### Computed electron affinity, ionisation energy and band gap of selected films that contain cadmium

Listed below are the electron affinity, ionisation energy and band gap of 9 films that contain cadmium. All values were calculated at the revTPSS level, with VASP 6.6.1 used throughout. Prior to these calculations, the structures were relaxed with PBEsol.

```
crystal	crystal structure	film	electron affinity (eV)	ionisation energy (eV)	band gap (eV)
CdHgTeSe(11-20)	R3m	8.9 Å	4.1	5.274	1.16
Cd2TeSe(11-20)	R3m	8.9 Å	4.0	5.517	1.54
Zn3Cd2Se2S3(11-20)	R3m	8.0 Å	3.8	6.031	2.22
Cd2PI(11-20)	P3m1	10.9 Å	3.8	4.959	1.18
SrCd2As2(0001)	P-3m1	7.3 Å	3.6	4.068	0.46
ZnBe3Cd2Te3Se3(10-10)	P31m	6.1 Å	3.5	5.675	2.17
SrCdF4(11-20)	R-3m	7.9 Å	2.3	6.660	4.33
BaCdTe2(110)	–	10 Å, Cd at the surface	5.2	5.714	0.48
CdTe(10-10)	–	12 Å, Te at the surface	3.8	5.304	1.47
```

The band gap ranges from 0.46 eV for SrCd2As2(0001) to 4.33 eV for SrCdF4(11-20). The band gap and the ionisation energy are found to rise together in most cases. Not every pair fits. For CdTe(10-10) the band gap is 1.47 eV and the ionisation energy is 5.304 eV. For BaCdTe2(110) they are 0.48 eV and 5.714 eV. The ionisation energy of CdTe(10-10) is lower, although its band gap is larger.